This table summarizes minimum optical phonon frequency, lattice parameter a and maximum zone-centre phonon frequency without LO shift of 10 crystals of space group Pmm2 that contain silicon, as computed at the PET-OMat-S level with UPET 0.3.1.

| crystal | min. optical phonon at Γ (cm⁻¹) | a (Å) | max. phonon at Γ, no LO shift (cm⁻¹) |
|---|---|---|---|
| ZrWMo2Si4 | 56.17 | 3.209 | 421.00 |
| ZrNiSi2 | -49.66 | 3.749 | 467.09 |
| ZrCo3Si4 | -35.82 | 3.827 | 465.77 |
| TaWSiC | 107.31 | 2.871 | 587.91 |
| NbNiSi2 | 25.88 | 3.562 | 441.71 |
| ZrSi5Ge2C4 | 36.11 | 3.377 | 712.75 |
| IrMoSiGe | 39.98 | 3.050 | 336.96 |
| Co5Pd3Si2Ge2 | -93.97 | 3.934 | 433.96 |
| Zr2HfTaSi4 | -52.15 | 3.794 | 372.00 |
| CoPtSiGe | 119.43 | 3.332 | 369.96 |

The data show a tendency for minimum optical phonon frequency to be lower where lattice parameter a is larger. For CoPtSiGe and IrMoSiGe, the trend is reversed: 3.332 Å against 3.050 Å in lattice parameter a, but 119.43 cm⁻¹ against 39.98 cm⁻¹ in minimum optical phonon frequency, so the minimum optical phonon frequency of CoPtSiGe is higher.

Where the table lists a negative phonon frequency, the frequency is imaginary. This result implies that the crystal is not stable in the structure considered.